Point defects in crystals that contain nitrogen: distance to the site's neighbours, change in volume per atom and density of states near the Fermi level

Here are 10 point defects in crystals that contain nitrogen with their distance to the site's neighbours, change in volume per atom and density of states near the Fermi level. The values come from PBEsol calculations run in the unnamed code.

```
crystal     crystal structure                                              defect  mean distance to neighbours (Å)  change in volume (%)  DOS within 0.4 eV of the Fermi level (states/eV per atom)
ZrTiN2                     C2                          Sn-doped, cell of 32 atoms                            2.178                  2.04                                                       0.40
Zr4HfN4                  I4/m                          Bi-doped, cell of 36 atoms                            2.460                  1.62                                                       0.37
ZrHfN2                  P-6m2                                             5.56% C                            2.263                  0.43                                                       0.25
MoN                  P6_3/mmc                                            6.25% Zn                            2.237                  0.13                                                       0.37
HfN                 rock salt                          Rh-doped, cell of 32 atoms                            2.329                  0.12                                                       0.37
Ta2CN                  Cmc2_1                           O-doped, cell of 32 atoms                            2.265                  0.07                                                       0.47
Al3AsN2                 I-4m2  11.1% Se, −0.75% biaxial strain in the (001) plane                            2.401                  0.04                                                       0.14
ZrN                 rock salt                                             3.7% Li                            2.290                 −0.50                                                       0.28
NbN                 NiAs type                          Ti-doped, cell of 36 atoms                            2.177                 −0.59                                                       0.24
Ga2In2AsN3                R3m                          Mg-doped, cell of 32 atoms                            2.105                 −1.70                                                       0.07
```

On the whole, change in volume per atom goes up with density of states near the Fermi level: where the density of states near the Fermi level is higher, the change in volume per atom tends to be larger too. This does not hold for O-doped Ta2CN and Bi-doped Zr4HfN4, though: the density of states near the Fermi level of O-doped Ta2CN is higher (0.47 states/eV per atom compared with 0.37 states/eV per atom), yet its change in volume per atom is smaller than that of Bi-doped Zr4HfN4 (0.07 % compared with 1.62 %).